This table gives density, band gap and volume per atom for 12 crystals of space group P-4m2 that contain tellurium. The values are not measured. They were calculated with PBE, using the unnamed code. The column with the mean atomic mass was not calculated. It is obtained from the formula of each crystal. Densities from PBE are usually slightly lower than measured, because the calculated volumes are slightly larger.

```
crystal    mean atomic mass (u)  density (g/cm³)  band gap (eV)  volume per atom (Å³)
Sb2Te3O2                   94.0            3.106           0.32                  50.3
Cd3Te2                    118.5            4.792           0.21                  41.1
MgCd3Te4                  109.0            5.058           0.97                  35.8
CdPb3Te2                  164.9            8.376           0.00                  32.7
MgZnTe2                    86.2            4.477           1.48                  32.0
BeTe6                     110.7            5.861           0.00                  31.4
MgZn3Te4                   91.4            4.937           1.28                  30.7
BeTe3                      98.0            5.343           0.00                  30.4
Bi2Te2O                   137.8            7.716           0.00                  29.7
InReSb2Te                 134.4            7.866           0.00                  28.4
Zn3BeTe4                   89.4            5.359           1.51                  27.7
ZnBe3Te4                   75.4            5.147           1.97                  24.3
```

MgCd3Te4 and BeTe6 have nearly the same mean atomic mass (109.0 u and 110.7 u), but clearly different band gaps (0.97 eV and 0.00 eV). The table shows a tendency for the band gap to decrease as the mean atomic mass increases. Some crystals do not fit this tendency. Compare Cd3Te2 and BeTe3. Cd3Te2 has the higher mean atomic mass, 118.5 u against 98.0 u. Its band gap, however, is larger: 0.21 eV against 0.00 eV.